**Net spin moment per atom, volume per atom and formation energy of crystals of space group Fd-3m**

The table below lists the net spin moment per atom, volume per atom and formation energy of 15 crystals of space group Fd-3m, calculated with PBE in VASP.

\begin{tabular}{lrrr}
\hline
crystal & net moment per atom (μB) & volume per atom (Å³) & formation energy (eV/atom) \\
\hline
Mn6Ni6C & 1.7 & 11.6 & 0.05 \\
Cr2Al3Si & 0.6 & 14.3 & -0.13 \\
Ti3Zn2CrC & 0.3 & 13.9 & -0.25 \\
LiNiO2 & 0.2 & 8.6 & -1.29 \\
Nb3Co3B & 0.2 & 13.4 & -0.20 \\
Ta4Co2B & 0.2 & 14.5 & -0.28 \\
V4Ni2B & 0.1 & 11.9 & -0.18 \\
Fe3Mo3C & 0.1 & 12.0 & -0.06 \\
V3Co3C & 0.0 & 10.9 & -0.25 \\
Zn3Ni2Ge & 0.0 & 13.5 & -0.23 \\
Cr6W6B & 0.0 & 13.4 & 0.03 \\
Nb3Al2NiC & 0.0 & 14.3 & -0.57 \\
Nb3Al2FeC & 0.0 & 14.1 & -0.50 \\
Zr3TaCr2 & 0.0 & 18.5 & 0.02 \\
Ta3Co2NiB & 0.0 & 13.3 & -0.27 \\
\hline
\end{tabular}

The highest formation energy in the table was found for Mn6Ni6C, at 0.05 eV/atom. The lowest formation energy was that of LiNiO2, at −1.29 eV/atom. Sorting the crystals by net spin moment per atom did not bring the formation energy into any clear order.

PBE typically overestimates volumes slightly, so its densities are slightly low.